Let's start with the table. It holds the band gap and lattice parameter a of 6 crystals of space group P-42m that contain oxygen, all computed with PBE in SIESTA 5.4.2.

| crystal | band gap (eV) | a (Å) |
|---|---|---|
| MgZn2SnO4 | 0.8 | 4.8866 |
| CaMgZn2O4 | 2.0 | 4.8663 |
| MgZn2GeO4 | 1.2 | 4.7816 |
| Zr2HfTiO8 | 3.3 | 5.1131 |
| MgZn2CuO4 | 0.0 | 4.6580 |
| MgZn2CdO4 | 0.9 | 4.7748 |

The band gap and the lattice parameter a mostly go up together here. Where the band gap is larger, the lattice parameter a is usually larger too. One pair that breaks the pattern is MgZn2GeO4 and MgZn2SnO4. The band gap of MgZn2GeO4 is 1.2 eV and that of MgZn2SnO4 is 0.8 eV, yet the lattice parameter a of MgZn2GeO4, 4.7816 Å, is smaller than the 4.8866 Å of MgZn2SnO4. If you scan the lattice parameter a column, the top value belongs to Zr2HfTiO8 with 5.1131 Å and the bottom value to MgZn2CuO4 with 4.6580 Å. One thing to remember about PBE is that its band gaps are usually smaller than measured ones.